Calculated Young's modulus and elastic constant C12 of crystals that contain lutetium

I calculated the Young's modulus and elastic constant C12 of 9 crystals that contain lutetium with PET-OMat-S, running UPET 0.3.1, and set out the values in the table below.

| crystal | structure | Young's modulus (GPa) | C12 (GPa) |
|---|---|---|---|
| LuMnCoO4 | R3m | 150.44 | 127.21 |
| LuNbC2 | R-3m | 366.68 | 99.49 |
| Lu2Pd2Si | P4/mbm | 85.99 | 88.02 |
| Lu2FeRuSi2 | P-4m2 | 146.23 | 63.60 |
| Lu2Sc6CN | Fm-3m | 78.13 | 63.14 |
| Lu2Al8Co | P4/mmm | 159.41 | 40.84 |
| LaLuCrGa6 | F-43m | 45.70 | 34.63 |
| GdLuTe2 | R-3m | 54.85 | 33.56 |
| Lu3Te3N | P-62m | 42.78 | 24.28 |

The elastic constant C12 ranges from 24.28 GPa for Lu3Te3N to 127.21 GPa for LuMnCoO4. There is a tendency, though not a strict one, for the elastic constant C12 to increase with the Young's modulus. Consider Lu2Al8Co and Lu2Pd2Si. The Young's modulus is 159.41 GPa for Lu2Al8Co and 85.99 GPa for Lu2Pd2Si, so Lu2Al8Co has the higher Young's modulus. Its elastic constant C12, however, is lower: 40.84 GPa, as against 88.02 GPa.